### Crystals that contain silicon and their calculated density, minimum direct gap and volume per atom

Using Quantum ESPRESSO at the PBEsol+D3(BJ) level, the density, minimum direct gap and volume per atom were computed for 7 crystals that contain silicon, and the table below reports them. Unlike the other columns, the mean atomic mass comes from the formula of each crystal rather than from the calculations.

| crystal | mean atomic mass (u) | density (g/cm³) | minimum direct gap (eV) | volume per atom (Å³) |
|---|---|---|---|---|
| Cd4SiGeO8 (P3m1) | 48 | 6.10 | 1.13 | 13.18 |
| SiO2 (rutile) | 20 | 4.28 | 5.57 | 7.76 |
| Mg4SiGeO8 (P3m1) | 23 | 3.68 | 4.06 | 10.50 |
| SiC (zinc blende) | 20 | 3.28 | 4.48 | 10.16 |
| SiO2 (P6_222) | 20 | 2.43 | 5.77 | 13.70 |
| SiO2 (Ama2) | 20 | 2.27 | 5.82 | 14.64 |
| SiC2N4 (Pn-3m) | 15 | 1.22 | 4.23 | 21.11 |

In general, a higher density goes along with a smaller volume per atom in these crystals, with some exceptions. The comparison between Cd4SiGeO8 and SiC departs from this pattern, since Cd4SiGeO8 has the higher density, 6.10 g/cm³ against 3.28 g/cm³, while its volume per atom is larger, 13.18 Å³ against 10.16 Å³. That Cd4SiGeO8 is denser than SiC while having the larger volume per atom is explained entirely by the masses of the atoms. In Cd4SiGeO8 they average 48 u, in SiC they average 20 u, and density is the mean atomic mass over the volume per atom. Among all entries, SiC2N4 shows the largest volume per atom and SiO2 (rutile) the smallest volume per atom, with values of 21.11 Å³ and 7.76 Å³ respectively.